Films with (0001) faces that contain oxygen: calculated electron affinity, band gap and ionisation energy

The electron affinity, band gap and ionisation energy of 10 films with (0001) faces that contain oxygen were determined by HSEsol calculations in VASP and are presented below. Prior to these calculations, all structures had been relaxed using PBE.

```
crystal,crystal structure,film,electron affinity (eV),band gap (eV),ionisation energy (eV)
CaMgSn2O6(0001),–,"10 Å, Ca at the surface",0.98,3.8,4.801
Al2O3(0001),R-3c,8.8 Å,1.58,6.3,7.883
MgSnO3(0001),–,"10 Å, Mg at the surface",2.91,4.5,7.394
MgCdSn2O6(0001),–,"10 Å, Cd at the surface",3.33,3.6,6.892
Cu6Ag2SeO3(0001),–,"12 Å, Se at the surface",3.89,2.1,6.031
MgZnSn2O6(0001),–,"10 Å, Zn at the surface",4.09,4.1,8.166
Cu6Ag2SO3(0001),–,"12 Å, S at the surface",4.12,2.1,6.261
Cu3AgO2(0001),–,"12 Å, O at the surface",4.30,2.0,6.314
SiO2(0001),P3_121,5.5 Å,4.45,5.1,9.587
GeO2(0001),P3_121,7.7 Å,5.42,4.2,9.610
```

With some exceptions, the crystals with a larger band gap also show a higher ionisation energy. A counterexample is given by CaMgSn2O6(0001) and Cu3AgO2(0001). With a band gap of 3.8 eV, CaMgSn2O6(0001) exceeds Cu3AgO2(0001) (2.0 eV) in this respect, but its ionisation energy, 4.801 eV, is lower than the 6.314 eV found for Cu3AgO2(0001). The ionisation energy ranges from 4.801 eV for CaMgSn2O6(0001) to 9.610 eV for GeO2(0001). The 3 crystals that contain copper have a mean ionisation energy of 6.202 eV, compared with 7.762 eV for the remaining entries.